### Crystals of space group C2: volume per atom and transverse speed of sound

This table summarises the volume per atom and transverse speed of sound of 13 crystals of space group C2. The values are not measured but were calculated with SevenNet-l3i5 in SevenNet 0.13.0. Of the quantities listed, only the mean atomic mass is independent of the calculations, since it is fixed by the formula.

```
crystal       mean atomic mass (u)  volume per atom (Å³)  transverse speed of sound (km/s)
AlGa3Ag4Te8                    106                 31.69                               1.5
MgZnHg2Se4                     101                 28.04                               1.6
Ga2In3As5                       86                 27.23                               2.2
Si2TeS3                         47                 26.34                               2.2
HfSn3Se2S6                      74                 25.12                               1.9
Ga2CuAgTe2S2                    79                 24.98                               1.8
In4SeS5                         70                 23.54                               1.9
Ga3In2P5                        59                 22.95                               3.0
CdAu3P6                         89                 20.15                               1.3
Sc4Se2SO3                       42                 17.02                               2.6
Ta3Si5Ge                        84                 14.97                               3.0
SiGe2Sn3N8                      46                 13.25                               3.2
TiMoN                           53                 12.15                               3.5
```

- Within this set, the highest transverse speed of sound belongs to TiMoN (3.5 km/s), while the lowest transverse speed of sound is found for CdAu3P6 (1.3 km/s).
- The mean atomic mass and the transverse speed of sound move in opposite directions in most cases, though not in every pair of crystals.
- One departure concerns Ta3Si5Ge and Si2TeS3. With a mean atomic mass of 84 u, Ta3Si5Ge exceeds Si2TeS3 (47 u), while its transverse speed of sound, at 3.0 km/s, is higher than that of Si2TeS3, at 2.2 km/s.
- The comparison of TiMoN with Sc4Se2SO3 likewise departs from the trend. Here TiMoN exhibits the higher mean atomic mass (53 u versus 42 u), yet its transverse speed of sound of 3.5 km/s is higher than the 2.6 km/s found for Sc4Se2SO3.
- The mean transverse speed of sound is 2.8 km/s among the 3 crystals that contain silicon and 2.1 km/s among those that do not.